This table holds calculated band gaps for 11 crystals of two elements. The method was PBEsol+D3, and the program was SIESTA. The input structures had been relaxed with PBE first. The mean atomic mass was not computed in these runs. It is set by the composition.

| crystal | structure | band gap (eV) | mean atomic mass (u) |
|---|---|---|---|
| Si3N4 | P6_3/m | 3.9 | 20.04 |
| AlN | zinc blende | 3.2 | 20.49 |
| GeO2 | P3_121 | 3.2 | 34.88 |
| Si3N4 | Fd-3m | 3.1 | 20.04 |
| ZnS | P6_3mc | 2.2 | 48.72 |
| AlSb | zinc blende | 1.2 | 74.37 |
| ZnO | wurtzite | 0.8 | 40.69 |
| InP | zinc blende | 0.5 | 72.90 |
| SnO2 | Pa-3 | 0.4 | 50.24 |
| Zn3P2 | P4_2/nmc | 0.4 | 51.62 |
| Sn3N4 | P6_3/m | 0.0 | 58.88 |

In most cases, where the mean atomic mass is higher, the band gap is smaller. Not all pairs follow the trend. AlSb has a higher mean atomic mass than SnO2 (74.37 u vs. 50.24 u). Its band gap is larger, though: 1.2 eV vs. 0.4 eV.